Band gaps of crystals that contain sodium

We now look at 8 crystals that contain sodium. Their band gaps, as given below, come from LDA calculations carried out in FLEUR. The crystal structures used here had been relaxed beforehand with PBEsol. We should keep in mind that the mean atomic mass comes from the formula alone, not from the calculations. One known feature of LDA is that its band gaps are usually smaller than the measured values.

```
crystal,structure,band gap (eV),mean atomic mass (u)
Na2PdH4,I4/mmm,2.058,22.35
Na2S,antifluorite,2.297,26.01
K3NaF4,Pm-3m,5.505,27.03
K2NaRhF6,Fm-3m,1.872,31.81
NaTiS2,R-3m,0.000,33.74
Na6BiN,P-6m2,0.000,45.12
NaAgTe,P4/nmm,0.271,86.15
NaCuHgTe2,P-4m2,0.000,108.47
```

There is a general tendency for the band gap to be smaller in crystals whose mean atomic mass is higher. Compare K3NaF4 with Na2PdH4. Although the mean atomic mass of K3NaF4 (27.03 u) is higher than that of Na2PdH4 (22.35 u), the band gap of K3NaF4 (5.505 eV) is larger than that of Na2PdH4 (2.058 eV).